**Computed work function and mean nearest-neighbour distance for sheets that contain niobium**

Here you'll find 15 sheets that contain niobium. For each, the work function and mean nearest-neighbour distance were calculated with rev-vdW-DF2 in CP2K 2026.2.

\begin{tabular}{lrrr}
\hline
crystal & form & work function (eV) & mean nearest-neighbour distance (Å) \\
\hline
NbO2 & single layer & 7.69 & 2.09 \\
Nb2PdS6 & single layer & 5.82 & 2.42 \\
NbWS4 & single layer & 6.07 & 2.43 \\
Nb3MoS8 & single layer & 6.23 & 2.46 \\
NbS2 & 4 layers & 6.30 & 2.48 \\
HfNbS4 & single layer & 5.68 & 2.50 \\
TaNbSe2S2 & single layer & 5.94 & 2.51 \\
Nb2PdSe6 & single layer & 5.32 & 2.55 \\
NbWSe4 & single layer & 5.52 & 2.57 \\
Nb2WMoSe8 & single layer & 5.58 & 2.57 \\
NbMoSe4 & single layer & 5.66 & 2.58 \\
NbWTe3S & single layer & 5.05 & 2.62 \\
NbSe2 & turned 180°, Se over a hollow & 5.77 & 2.62 \\
NbWTe4 & single layer & 5.08 & 2.77 \\
NbMoTe4 & single layer & 5.01 & 2.80 \\
\hline
\end{tabular}

At 2.80 Å, the mean nearest-neighbour distance of NbMoTe4 is the largest mean nearest-neighbour distance here. The smallest mean nearest-neighbour distance is that of NbO2, at 2.09 Å. The work function and the mean nearest-neighbour distance mostly move in opposite directions, so a larger work function usually means a smaller mean nearest-neighbour distance. NbSe2 doesn't follow this tendency: its work function is larger than that of Nb2PdSe6 (5.77 eV against 5.32 eV), yet its mean nearest-neighbour distance is larger (2.62 Å against 2.55 Å).